# Values of density and volume per atom in a set of crystals of three elements

The table lists the density and volume per atom of 14 crystals of three elements, calculated with PBE in the unnamed plane-wave code.

| crystal | structure | density (g/cm³) | volume per atom (Å³) |
|---|---|---|---|
| Zr3GeTe4 | P-6m2 | 5.6 | 32.02 |
| Sn2PbO2 | P4/mmm | 7.1 | 22.38 |
| MgRuO | P4/mmm | 6.1 | 12.84 |
| SiBN2 | P-3m1 | 3.7 | 7.51 |
| Zn2SnN | P6/mmm | 5.2 | 21.23 |
| Nb2MoTe6 | R-3 | 6.5 | 29.54 |
| V2SiS3 | P4mm | 3.8 | 16.26 |
| AlIn2As3 | Cc | 4.9 | 27.32 |
| Mg3Cd2Te5 | I-4m2 | 4.4 | 35.17 |
| Si2BiTe5 | P3m1 | 6.3 | 29.76 |
| Mg2Si3N | P6/mmm | 1.6 | 25.08 |
| Ga5InAs6 | P-4m2 | 5.1 | 24.66 |
| KSr3Mg | P6/mmm | 1.5 | 72.79 |
| BeCd2S3 | P4/mmm | 4.0 | 22.58 |

Values of volume per atom range from 7.51 Å³ for SiBN2 to 72.79 Å³ for KSr3Mg. Compared across the table, volume per atom and density follow no evident pattern. In g/cm³, density is 1.6605 times the mean atomic mass in u divided by the volume per atom in Å³. Averaged over the 4 crystals that contain magnesium, the volume per atom is 36.47 Å³, against 23.33 Å³ for the rest. Mg2Si3N and Ga5InAs6 have nearly the same volume per atom, 25.08 Å³ and 24.66 Å³, but their density differs clearly, 1.6 g/cm³ against 5.1 g/cm³.